### Minimum optical phonon frequency and bulk modulus for a set of crystals that contain arsenic

The following values of minimum optical phonon frequency and bulk modulus were computed for 21 crystals that contain arsenic. All calculations were performed with PET-MAD-S 1.6 in UPET 0.3.1.

```
crystal             min. optical phonon at Γ (cm⁻¹)  bulk modulus (GPa)
Al5As2P2N (R3m)                               63.19                86.4
BeInAs (P6_3/mmc)                            -28.84                38.1
Zr2SiAs (Pmn2_1)                              71.98               112.0
Al3Sb2As (I-4m2)                              65.64                55.4
AlGa2BiAs2 (I-4m2)                            60.75                58.1
In5Sb4As (Imm2)                               37.47                45.3
K2HgAs (P6_3/mmc)                             31.02                19.7
In5Sb3AsP (R3m)                               27.27                48.2
In5Sb2AsN2 (C2)                               54.19                69.5
InAs (wurtzite)                               48.47                56.3
BeSnAs2 (R3m)                                 61.68                61.8
B5As2P3 (C2)                                 223.27               154.6
GaIn2As2P (Cm)                                63.05                60.9
ZrHfAs2P2 (Pm)                                83.28               114.2
Al4SbAs3 (Amm2)                               57.61                61.9
TiTl2As2S6 (P-3)                              35.63                31.3
Al7AsP6 (R3m)                                 52.01                78.0
Ga2AsCl (Pmn2_1)                              46.16                29.8
LiSn2As2 (R-3m)                               36.45                38.7
Ga5Sb4As (I-4m2)                              49.55                51.8
AlGaSbAs (R3m)                                60.27                59.1
```

A tendency can be seen in the table: where the bulk modulus is higher, the minimum optical phonon frequency is usually higher too. If Al7AsP6 is compared with Al3Sb2As, the tendency is seen to be reversed. The bulk modulus of Al7AsP6 (78.0 GPa) is higher than that of Al3Sb2As (55.4 GPa), whereas its minimum optical phonon frequency (52.01 cm⁻¹) is lower than that of Al3Sb2As (65.64 cm⁻¹). At one end of the range lies B5As2P3, whose bulk modulus of 154.6 GPa is the highest in the table. At the other end lies K2HgAs, with 19.7 GPa. If the crystals that contain phosphorus are taken separately, 6 in number, their mean bulk modulus is found to be 90.4 GPa, compared with 52.6 GPa for the remainder. In the table, imaginary phonon frequencies are written as negative numbers. A negative entry therefore indicates that the structure is not stable in this form.